For 10 films with (110) faces, the work function and density of states near the Fermi level were calculated with r2SCAN+rVV10 using VASP and are given below. The geometries were taken from an earlier relaxation with r2SCAN.

| crystal | crystal structure | film | work function (eV) | DOS within 0.2 eV of the Fermi level (states/eV per atom) |
|---|---|---|---|---|
| PtRu(110) | P4/mmm | 9.5 Å | 5.387 | 1.364 |
| FeSi(110) | CsCl type | 17.4 Å | 5.048 | 0.238 |
| TiAu4(110) | I4/m | 13.7 Å | 5.042 | 0.499 |
| HfTaB2(110) | P4/mmm | 4.7 Å | 4.949 | 0.498 |
| NiRu(110) | P4/mmm | 5.4 Å | 4.870 | 1.503 |
| TiRu(110) | CsCl type | 10.8 Å | 4.677 | 0.614 |
| WAs(110) | I4_1md | 5.9 Å | 4.543 | 0.533 |
| NbRh(110) | P4/mmm | 10.0 Å | 4.450 | 0.935 |
| TiVCN(110) | P4/mmm | 10.4 Å | 3.796 | 0.584 |
| ScS(110) | rock salt | 7.3 Å | 3.123 | 0.558 |

Within this set, knowing the density of states near the Fermi level of a crystal says little about its work function. Among these crystals, the work function is largest for PtRu(110), at 5.387 eV, and smallest for ScS(110), at 3.123 eV.